# Fermi velocity, density of states near the Fermi level and mean nearest-neighbour distance of crystals of two elements

The table holds 9 crystals of two elements with their Fermi velocity, density of states near the Fermi level and mean nearest-neighbour distance, all calculated with RPBE using the unnamed plane-wave code.

```
crystal  structure  mean Fermi velocity (×10⁵ m/s)  DOS within 0.2 eV of the Fermi level (states/eV per atom)  mean nearest-neighbour distance (Å)
CoMo          R-3m                             3.9                                                        1.3                                2.673
CoMo     CsCl type                             3.7                                                        1.2                                2.618
TiAl        P4/nmm                             3.2                                                        1.0                                2.799
CoTe     NiAs type                             3.3                                                        0.9                                2.640
NbN      rock salt                             8.0                                                        0.5                                2.221
TaN      rock salt                             9.3                                                        0.4                                2.220
ZrN      rock salt                             9.8                                                        0.3                                2.309
HfN      rock salt                            10.5                                                        0.3                                2.288
CdTe     NiAs type                             4.2                                                        0.2                                3.118
```

Of all rows, CdTe shows the largest mean nearest-neighbour distance, at 3.118 Å. The smallest mean nearest-neighbour distance belongs to TaN, at 2.220 Å. As a rough rule, a higher Fermi velocity comes with a smaller mean nearest-neighbour distance in these crystals. CdTe and CoTe do not fit the trend: Fermi velocity 4.2 ×10⁵ m/s against 3.3 ×10⁵ m/s, yet mean nearest-neighbour distance 3.118 Å against 2.640 Å, so the mean nearest-neighbour distance of CdTe is larger.